Surface energy and band gap of films that contain oxygen

Calculations with PBEsol in VASP were carried out for 10 films that contain oxygen. The table lists the resulting surface energy and band gap.

```
crystal        crystal structure    film  surface energy (J/m²)  band gap (eV)
ScInO3(11-20)           P6_3/mmc   5.1 Å                   1.32            2.0
NaLiV2O6(001)               C2/c  10.7 Å                   0.38            3.1
HfO2(001)               P4_2/mnm   6.4 Å                   1.72            4.2
ZrHfO4(100)                 Cmmm   3.4 Å                   2.12            0.0
WSiO4(100)                  Cmmm  12.7 Å                   1.43            0.0
NbAlO4(100)                 P2_1   9.7 Å                   1.27            2.5
Ca4SbPO(100)                I4mm  11.3 Å                   0.89            0.0
LuYO3(11-20)            P6_3/mmc   5.5 Å                   1.40            2.3
PtO(101)                P4_2/mmc   5.3 Å                   0.85            0.0
TiNbO4(010)                 Pnc2   4.7 Å                   1.35            0.0
```

The band gap and the surface energy appeared unrelated for this set. The surface energy was highest for ZrHfO4(100) (2.12 J/m²) and lowest for NaLiV2O6(001) (0.38 J/m²).